The rows hold 6 crystals of space group Fm-3m. Their band gap, mean nearest-neighbour distance and density are calculated values, obtained with PBEsol in SIESTA. The mean atomic mass is not a calculated result. It follows from the formula.

| crystal | band gap (eV) | mean atomic mass (u) | mean nearest-neighbour distance (Å) | density (g/cm³) |
|---|---|---|---|---|
| NiCu7 | 0.0 | 63 | 2.504 | 9.4 |
| Sr2TaAlO6 | 3.6 | 48 | 2.089 | 6.7 |
| Sr2ZrTiO6 | 2.4 | 41 | 2.137 | 5.3 |
| Ca2TaAlO6 | 3.5 | 38 | 2.052 | 5.7 |
| Ba2TaAlO6 | 3.6 | 58 | 2.145 | 7.6 |
| Sr2NbPbO6 | 0.0 | 57 | 2.200 | 6.3 |

At the top for mean nearest-neighbour distance stands NiCu7, with 2.504 Å. At the bottom stands Ca2TaAlO6, with 2.052 Å. Mean atomic mass and mean nearest-neighbour distance go together, as a rule. A higher mean atomic mass mostly comes with a larger mean nearest-neighbour distance. Compare Sr2TaAlO6 with Sr2ZrTiO6. The mean atomic mass is 48 u for Sr2TaAlO6 and 41 u for Sr2ZrTiO6. The mean nearest-neighbour distance is 2.089 Å and 2.137 Å. So Sr2TaAlO6 has the higher mean atomic mass and yet the smaller mean nearest-neighbour distance. Down one group of the periodic table: Ca2TaAlO6 2.052 Å, Sr2TaAlO6 2.089 Å, Ba2TaAlO6 2.145 Å. The mean nearest-neighbour distance rises at each step.